This table reports the Fermi velocity and density of states near the Fermi level of 12 crystals that contain sulfur, calculated with LDA (VWN) using FLEUR MaX-R8.1. All crystal structures were relaxed beforehand with PBEsol. No calculation is involved in the mean atomic mass, which follows from the composition given by the formula.

```
crystal,structure,mean Fermi velocity (×10⁵ m/s),DOS within 0.2 eV of the Fermi level (states/eV per atom),mean atomic mass (u)
TiCuS2,P-3m1,3.483,0.61,43.9
MnBiSeS,P3m1,3.721,0.76,93.7
VS,NiAs type,3.764,0.72,41.5
LiTiS2,P-3m1,3.891,0.49,29.7
ZrSnS2,R-3m,5.433,0.57,68.5
CdCuS2,C2/m,5.459,0.33,60.0
ZnCuS2,C2/m,5.903,0.32,48.3
HgPbTeS,P4/mmm,6.672,0.35,141.9
LaS,rock salt,7.078,0.56,85.5
ScS,rock salt,7.442,0.51,38.5
CdSnS2,P4/mmm,7.482,0.18,73.8
YS,rock salt,9.014,0.44,60.5
```

There is a general tendency for the density of states near the Fermi level to be lower where the Fermi velocity is higher. One deviation concerns ScS and CdCuS2, where the Fermi velocity is higher for ScS (7.442 ×10⁵ m/s, compared with 5.459 ×10⁵ m/s for CdCuS2) but the density of states near the Fermi level of ScS (0.51 states/eV per atom) is higher than that of CdCuS2 (0.33 states/eV per atom).